**Calculated bulk modulus, Young's modulus and volume per atom of crystals of space group P-6m2**

We list 11 crystals of space group P-6m2 in the table below. Each row shows the bulk modulus, Young's modulus and volume per atom of one crystal. These values were computed with MACE-MPA-0 in MACE.

| crystal | bulk modulus (GPa) | Young's modulus (GPa) | volume per atom (Å³) |
|---|---|---|---|
| Zr4GaIn | 102.11 | 123 | 21.25 |
| Mn3Al3IrSn | 102.12 | 118 | 14.50 |
| Y2CuAgO4 | 105.58 | 89 | 16.56 |
| Ni3SnBi | 106.37 | 113 | 16.83 |
| MnMoCS | 123.47 | 102 | 12.08 |
| MgSnN2 | 125.24 | 143 | 13.15 |
| Al2Ga2Pd7 | 130.29 | 48 | 15.92 |
| HfNbAlC | 149.79 | 224 | 15.77 |
| Al2CuAgO4 | 164.05 | 189 | 10.92 |
| Nb6AlSiC4 | 219.95 | 276 | 13.36 |
| RuMo3N4 | 352.45 | 369 | 9.88 |

Crystals with a larger volume per atom mostly have a lower bulk modulus. HfNbAlC and MnMoCS form an exception. HfNbAlC has the larger volume per atom of the two, with 15.77 Å³ against 12.08 Å³. Its bulk modulus, however, is higher, with 149.79 GPa against 123.47 GPa. The highest bulk modulus belongs to RuMo3N4. The lowest bulk modulus belongs to Zr4GaIn.